# Calculated net spin moment per atom outside the frozen 4f shells, formation energy and volume per atom of crystals of four elements

The calculations used PBE+U as implemented in VASP. They were carried out for 6 crystals of four elements. The table gives the resulting net spin moment per atom outside the frozen 4f shells, formation energy and volume per atom. Unlike the other columns, the mean atomic mass is fixed by the formula.

| crystal | structure | mean atomic mass (u) | net moment per atom, without frozen 4f (μB) | formation energy (eV/atom) | volume per atom (Å³) |
|---|---|---|---|---|---|
| Rb3HoV2O8 | P-3m1 | 47 | 0.000 | -2.730 | 18.26 |
| Dy2CrSbO7 | Imma | 56 | 0.273 | -3.053 | 12.40 |
| Cs3TbV2O8 | P2_1/m | 56 | 0.000 | -2.720 | 20.08 |
| EuTmCuS3 | Cmcm | 80 | 1.167 | -1.933 | 21.31 |
| Nd4EuCo10As10 | I4/mmm | 83 | 0.611 | -0.704 | 16.93 |
| NdEuZn2Rh2 | Pnma | 105 | 1.174 | -0.509 | 20.58 |

Where the formation energy is higher, the mean atomic mass is mostly higher too. Rb3HoV2O8 and Dy2CrSbO7 go against this tendency. Rb3HoV2O8 has the higher formation energy, -2.730 eV/atom against -3.053 eV/atom. Yet its mean atomic mass is lower, 47 u against 56 u. The highest formation energy in the table belongs to NdEuZn2Rh2, with -0.509 eV/atom. The lowest belongs to Dy2CrSbO7, with -3.053 eV/atom.